## Calculated ionisation energy and minimum direct gap for films with (11-20) faces

We now look at 11 films with (11-20) faces. Their ionisation energy and minimum direct gap, as given below, come from HSE06@PBE calculations carried out in GPAW 26.7.0. The crystal structures used here had been relaxed beforehand with LDA.

```
crystal,crystal structure,film,ionisation energy (eV),minimum direct gap (eV)
NaCNO(11-20),R3m,5.2 Å,6.92,5.7
MgZnSe2(11-20),R3m,4.0 Å,6.74,3.7
Zn2SeS(11-20),P3m1,7.7 Å,6.64,3.6
ZnSiN2(11-20),R3m,7.6 Å,6.39,2.6
GaInN2(11-20),P3m1,6.6 Å,6.10,1.9
AlGa2P3(11-20),P3m1,7.7 Å,5.95,2.3
Ga3AsP2(11-20),P3m1,5.8 Å,5.62,1.2
SiGe3(11-20),R3m,"5.9 Å, H-capped",4.98,2.1
LiZnSb(11-20),P6_3mc,6.5 Å,4.66,1.2
MgSnTeS(11-20),R3m,18.3 Å,4.26,0.8
Ba2PCl(11-20),R-3m,9.1 Å,3.40,1.9
```

There is a general tendency for the minimum direct gap to be larger in crystals whose ionisation energy is higher. Compare Ga3AsP2(11-20) with Ba2PCl(11-20). Although the ionisation energy of Ga3AsP2(11-20) (5.62 eV) is higher than that of Ba2PCl(11-20) (3.40 eV), the minimum direct gap of Ga3AsP2(11-20) (1.2 eV) is smaller than that of Ba2PCl(11-20) (1.9 eV). If we separate out the 3 crystals that contain nitrogen, their minimum direct gap averages 3.4 eV. For the rest, the average is 2.1 eV. For the minimum direct gap, the two extremes are NaCNO(11-20), at 5.7 eV, and MgSnTeS(11-20), at 0.8 eV.